# Surface energy, work function and mean nearest-neighbour distance results for films that contain lutetium

This record gives calculated surface energy, work function and mean nearest-neighbour distance for 10 films that contain lutetium. The calculations were run in VASP 6.6.1 with PBEsol.

```
crystal        crystal structure    film  surface energy (J/m²)  work function (eV)  mean nearest-neighbour distance (Å)
LuAlNiRe(110)              F-43m   8.9 Å                   1.40                 3.2                                 2.55
LuMg(11-20)              WC type   8.2 Å                   0.99                 3.3                                 3.22
LuAu(110)              CsCl type   7.4 Å                   1.21                 3.6                                 2.94
LuYAgOs(110)               F-43m   9.7 Å                   1.41                 3.6                                 2.83
Lu2BiP(11-20)               R-3m   8.0 Å                   1.24                 4.0                                 2.75
LuBi(001)              rock salt  18.4 Å                   0.59                 4.1                                 3.04
LuGa3(111)            Cu3Au type   9.6 Å                   1.12                 4.2                                 2.87
LuPd3(111)            Cu3Au type   9.3 Å                   1.71                 4.3                                 2.79
LuNi4As2(001)           P4_2/mnm   3.7 Å                   1.68                 4.5                                 2.34
LuOs2Si2(100)             I4/mmm   8.2 Å                   2.68                 4.7                                 2.50
```

The highest surface energy in the table belonged to LuOs2Si2(100), at 2.68 J/m², and the lowest to LuBi(001), at 0.59 J/m². A larger mean nearest-neighbour distance mostly went together with a lower surface energy. LuYAgOs(110) and Lu2BiP(11-20) went against this trend. LuYAgOs(110) had the larger mean nearest-neighbour distance of the two (2.83 Å against 2.75 Å), yet its surface energy was higher: 1.41 J/m² against 1.24 J/m².